### Point defects in crystals that contain sulfur with their computed outward shift of the neighbours, defect formation energy and maximum gap near the Fermi level

For 16 point defects in crystals that contain sulfur, the table gives the outward shift of the neighbours, defect formation energy and maximum gap near the Fermi level. These are calculated values, obtained with PBEsol in the unnamed code.

<table>
<tr><th>crystal</th><th>crystal structure</th><th>defect</th><th>mean outward shift of neighbours (Å)</th><th>defect formation energy (eV)</th><th>max. gap near the Fermi level (eV)</th></tr>
<tr><td>Ta4SeS3N4</td><td>I4mm</td><td>S vacancy (next to 4 N, 4 S and 5 Ta), cell of 23 atoms</td><td>-0.1</td><td>1.7</td><td>0.457</td></tr>
<tr><td>ZnCdSeS</td><td>Pmm2</td><td>Se-on-S antisite, +0.75% biaxial strain in the (100) plane, cell of 32 atoms</td><td>0.1</td><td>0.2</td><td>0.817</td></tr>
<tr><td>Cd4SeS3</td><td>P3m1</td><td>Se-on-S antisite (site 1 of 3), cell of 32 atoms</td><td>0.1</td><td>0.2</td><td>0.744</td></tr>
<tr><td>Ge3Sn3Te5S</td><td>P1</td><td>Sn vacancy (next to 6 Te), cell of 23 atoms</td><td>-0.1</td><td>0.7</td><td>0.398</td></tr>
<tr><td>SiSnSe2S2</td><td>C2</td><td>Si-on-Sn antisite, +3% biaxial strain in the (001) plane, cell of 30 atoms</td><td>-0.3</td><td>-0.4</td><td>1.738</td></tr>
<tr><td>W4S3O5</td><td>–</td><td>O vacancy (site 4 of 4), sheet, cell of 35 atoms</td><td>0.0</td><td>4.5</td><td>0.905</td></tr>
<tr><td>NaCrS2</td><td>R-3m</td><td>Na vacancy, cell of 27 atoms</td><td>0.0</td><td>2.1</td><td>0.821</td></tr>
<tr><td>TiS3</td><td>–</td><td>S vacancy (3-fold site), sheet, cell of 31 atoms</td><td>-1.0</td><td>0.5</td><td>0.215</td></tr>
<tr><td>ZnCd5S6</td><td>P3m1</td><td>S vacancy (site 4 of 6), cell of 47 atoms</td><td>0.0</td><td>3.2</td><td>0.939</td></tr>
<tr><td>CdHgSeS</td><td>Pmm2</td><td>S vacancy, cell of 31 atoms</td><td>-0.1</td><td>2.0</td><td>0.860</td></tr>
<tr><td>RbInS2</td><td>I4/mcm</td><td>S vacancy, cell of 31 atoms</td><td>-0.2</td><td>2.4</td><td>1.514</td></tr>
<tr><td>Zn4SeS3</td><td>P3m1</td><td>S vacancy (site 3 of 3), cell of 31 atoms</td><td>-0.2</td><td>3.8</td><td>1.100</td></tr>
<tr><td>Cd3Hg2S5</td><td>R3m</td><td>S-on-Hg antisite (site 1 of 2), cell of 30 atoms</td><td>0.0</td><td>2.2</td><td>0.519</td></tr>
<tr><td>ZrHf2Te2S4</td><td>–</td><td>Hf vacancy, sheet, cell of 35 atoms</td><td>0.3</td><td>5.9</td><td>0.510</td></tr>
<tr><td>ZnS</td><td>zinc blende</td><td>S vacancy, cell of 31 atoms</td><td>-0.3</td><td>2.1</td><td>2.246</td></tr>
<tr><td>AlGaAg2S4</td><td>I-4</td><td>S vacancy, cell of 31 atoms</td><td>-0.6</td><td>2.5</td><td>1.319</td></tr>
</table>

Of all entries, the Hf vacancy in ZrHf2Te2S4 has the highest defect formation energy (5.9 eV) and the Si-on-Sn antisite in SiSnSe2S2 has the lowest defect formation energy (-0.4 eV). If you sort the entries by maximum gap near the Fermi level, the defect formation energy does not follow any clear pattern. A similar maximum gap near the Fermi level does not guarantee a similar defect formation energy. Compare the S-on-Hg antisite in Cd3Hg2S5 (0.519 eV, 2.2 eV) with the Hf vacancy in ZrHf2Te2S4 (0.510 eV, 5.9 eV).

For the defect energies, the defects are neutral and the reference for exchanged atoms is the pure elements.